**Results for point defects in crystals that contain sulfur: maximum shift of a host atom and outward shift of the neighbours**

Calculations with PBE+D3(BJ) in VASP 6.6.1 provided the maximum shift of a host atom and outward shift of the neighbours of the 9 point defects in crystals that contain sulfur collected in the following table.

| crystal | crystal structure | defect | max. shift of a host atom (Å) | mean outward shift of neighbours (Å) |
|---|---|---|---|---|
| TiSnS4 | P3m1 | Sn vacancy, cell of 23 atoms | 1.064 | -0.052 |
| NbS2 | P6_3/mmc | S vacancy, cell of 23 atoms | 0.369 | 0.154 |
| Sb4Te3S3 | R3m | S-on-Te antisite (site 2 of 3), cell of 30 atoms | 0.078 | -0.077 |
| Mo4TeSe3S4 | P3m1 | Se-on-S antisite (site 4 of 4), cell of 36 atoms | 0.045 | 0.042 |
| MoS2 | P6_3/mmc | Mo vacancy, +2% biaxial strain in the (0001) plane, cell of 23 atoms | 0.045 | 0.014 |
| NbW2MoS8 | Pmm2 | S vacancy (next to 1 Mo and 2 W), cell of 23 atoms | 0.043 | -0.030 |
| TaW3Se4S4 | P3m1 | Ta-on-W antisite (next to 6 Se), cell of 36 atoms | 0.032 | 0.029 |
| PtSnSe2S2 | P3m1 | Se-on-Sn antisite, cell of 24 atoms | 0.022 | -0.020 |
| TiMoS4 | P-6m2 | Ti-on-Mo antisite, cell of 24 atoms | 0.013 | -0.004 |

The largest maximum shift of a host atom in the table belongs to the Sn vacancy in TiSnS4, with 1.064 Å. The smallest maximum shift of a host atom is that of the Ti-on-Mo antisite in TiMoS4, with 0.013 Å. Within this table, the outward shift of the neighbours and the maximum shift of a host atom show no clear relation to each other.